Calculated bulk modulus and elastic constant C44 of crystals that contain phosphorus

Here 18 crystals that contain phosphorus are set side by side by their bulk modulus and elastic constant C44. Every value was computed with PET-OMAD-S+D3(BJ) using UPET 0.3.1.

\begin{tabular}{lrr}
\hline
crystal & bulk modulus (GPa) & C44 (GPa) \\
\hline
In2AsP (P-4m2) & 64.2 & 37.81 \\
InPS4 (I-4) & 31.6 & 24.81 \\
Zn2PBr (R3m) & 43.7 & 8.70 \\
In2AsP (P3m1) & 64.1 & 23.37 \\
AlGaInP3 (P3m1) & 78.9 & 31.42 \\
In4GeP2Te (I-42m) & 54.8 & 27.71 \\
Al4InP5 (R3m) & 83.4 & 33.64 \\
Al2AsP (R3m) & 79.8 & 33.53 \\
AlGaPN (P3m1) & 120.2 & 44.17 \\
Al3In5P4N4 (P3m1) & 101.0 & 30.53 \\
Al2AsP (P-4m2) & 79.6 & 50.68 \\
BiPS4 (I-4) & 44.0 & 19.26 \\
GaAlP2 (R3m) & 85.8 & 38.14 \\
In5SbP4 (R3m) & 62.8 & 12.18 \\
AlB3P4 (P-4m2) & 138.1 & 84.02 \\
GaAlP2 (P-4m2) & 85.9 & 57.22 \\
Al5As2P3 (R3m) & 81.0 & 34.16 \\
GaP (zinc blende) & 84.2 & 60.09 \\
\hline
\end{tabular}

Broadly speaking, a higher elastic constant C44 goes hand in hand with a higher bulk modulus in this table. Not every crystal follows suit. Although Al2AsP (P-4m2) exceeds Al3In5P4N4 in elastic constant C44, with 50.68 GPa against 30.53 GPa, its bulk modulus of 79.6 GPa is lower than that of Al3In5P4N4, which is 101.0 GPa. At one end of the range stands AlB3P4, whose bulk modulus of 138.1 GPa is the highest here. At the other end is InPS4, with 31.6 GPa.